# Table of Poisson's ratio and volume per atom for crystals of three elements

The table below lists Poisson's ratio and volume per atom for 11 crystals of three elements, calculated with HSE06 in the unnamed plane-wave code.

```
crystal,structure,Poisson's ratio,volume per atom (Å³)
Sc3CuO,Pm-3m,0.2010,16.3
LuSiO,R-3m,0.2413,16.4
MgHfF6,R-3,0.2732,15.9
Lu3MgO,Pm-3m,0.2125,21.1
CaSiF6,Fm-3m,0.3116,15.4
SbNO,I2_12_12_1,0.2689,20.5
IrRuO4,I4_1md,0.3308,10.3
ScWO4,Cmmm,0.3084,11.5
La2CuPd,P4/mmm,0.3688,24.9
Zr3VC4,Cmmm,0.1999,11.8
TaW2N3,R32,0.2794,10.2
```

The highest Poisson's ratio in the table belongs to La2CuPd (0.3688), the lowest to Zr3VC4 (0.1999). In this table I see no clear relation between Poisson's ratio and volume per atom.